# Mean nearest-neighbour distance, ionisation energy and band gap in a set of films that contain beryllium

This table collects calculated mean nearest-neighbour distance, ionisation energy and band gap for 16 films that contain beryllium, obtained with r2SCAN in VASP 6.6.1.

| crystal | crystal structure | film | mean nearest-neighbour distance (Å) | ionisation energy (eV) | band gap (eV) |
|---|---|---|---|---|---|
| ZnBeCdSe3(11-20) | P3m1 | 7.9 Å | 2.339 | 6.069 | 2.44 |
| BeSiAs2(110) | I-42d | 7.5 Å | 2.252 | 5.484 | 0.74 |
| BeF2(10-11) | P6_222 | 10.0 Å | 1.501 | 9.348 | 7.06 |
| Zn2BeTeS2(010) | Imm2 | 5.9 Å | 2.275 | 5.068 | 1.27 |
| Zn2BeSeS2(11-20) | P3m1 | 3.7 Å | 2.157 | 6.515 | 3.76 |
| BeSe(110) | zinc blende | 5.4 Å | 2.177 | 6.401 | 2.38 |
| CaBe2As2(11-20) | P-3m1 | 3.9 Å | 2.345 | 4.643 | 2.33 |
| BeCd4Te3Se2(010) | Cm | 8.6 Å | 2.534 | 5.782 | 2.02 |
| Zn2BeS3(11-20) | P3m1 | 7.3 Å | 2.166 | 6.473 | 3.56 |
| ZnBeHgTe3(010) | Cm | 4.3 Å | 2.474 | 5.560 | 2.15 |
| BeO(001) | P4_2/mnm | 13.4 Å | 1.589 | 7.306 | 6.24 |
| Be4CdSe2S3(11-20) | R3m | 3.6 Å | 2.077 | 6.703 | 3.62 |
| MgBe2As2(11-20) | P-3m1 | 15.1 Å | 2.350 | 4.620 | 1.05 |
| MgBeHgS3(11-20) | P3m1 | 7.7 Å | 2.242 | 6.037 | 2.32 |
| BeS(110) | zinc blende | 20.7 Å | 2.087 | 6.724 | 3.35 |
| MgBeSe2(11-20) | P3m1 | 5.8 Å | 2.268 | 6.080 | 3.28 |

As a tendency, the mean nearest-neighbour distance decreases as the ionisation energy increases, so crystals with a higher ionisation energy mostly show a smaller mean nearest-neighbour distance. ZnBeCdSe3(11-20) goes against this tendency: its ionisation energy is higher than that of BeSiAs2(110) (6.069 eV against 5.484 eV), yet its mean nearest-neighbour distance is larger (2.339 Å against 2.252 Å). The comparison of BeCd4Te3Se2(010) and Zn2BeTeS2(010) gives one more exception. For BeCd4Te3Se2(010), the ionisation energy is 5.782 eV and the mean nearest-neighbour distance is 2.534 Å, while for Zn2BeTeS2(010) they are 5.068 eV and 2.275 Å, so here the higher ionisation energy comes with a mean nearest-neighbour distance that is larger. Among these crystals, the mean nearest-neighbour distance is largest for BeCd4Te3Se2(010) (2.534 Å) and smallest for BeF2(10-11) (1.501 Å).